Table: energy above the bulk, layer spacing and mean nearest-neighbour distance of sheets that contain tellurium

Here are energy above the bulk, layer spacing and mean nearest-neighbour distance for 15 sheets that contain tellurium. None of these are measured. They were calculated with PET-OMat-S+D3(BJ) in UPET.

| crystal | form | energy above the bulk (J/m²) | layer spacing (Å) | mean nearest-neighbour distance (Å) |
|---|---|---|---|---|
| ThTe2I2 | 2 layers | 0.302 | 7.16 | 2.9889 |
| Ga2TeS | 4 layers | 0.310 | 7.97 | 2.4798 |
| ScSbTe2Se | 2 layers | 0.413 | 9.90 | 2.8794 |
| Ga3Te2Se | 2 layers | 0.294 | 7.28 | 2.5253 |
| Bi2Sb2Te2Se3S | 2 layers | 0.368 | 9.64 | 2.8531 |
| CuTe2Cl | 3 layers | 0.483 | 5.34 | 2.4381 |
| Ga4Te2SeS | 2 layers | 0.306 | 8.08 | 2.4740 |
| InCuTe2 | 5 layers | 0.517 | 5.84 | 2.7873 |
| ZnPbTe2 | 2 layers | 0.336 | 8.40 | 2.7585 |
| Bi5SbTe9 | 2 layers | 0.404 | 10.19 | 3.0722 |
| GaInTe2 | 3 layers | 0.315 | 8.50 | 2.6997 |
| Bi2Sb4Te7Se2 | 2 layers | 0.400 | 9.99 | 2.9971 |
| WMoTe4 | 2 layers | 0.603 | 6.89 | 2.7193 |
| Mo3TeSeS4 | 2 layers | 0.538 | 6.38 | 2.4442 |
| Sb6Te8S | 2 layers | 0.390 | 10.01 | 2.9832 |

Crystals with a larger layer spacing mostly have a larger mean nearest-neighbour distance as well. Compare Ga4Te2SeS with InCuTe2. Ga4Te2SeS has the larger layer spacing: 8.08 Å against 5.84 Å. Its mean nearest-neighbour distance is smaller, though: 2.4740 Å against 2.7873 Å. The mean nearest-neighbour distance ranges from 2.4381 Å for CuTe2Cl to 3.0722 Å for Bi5SbTe9.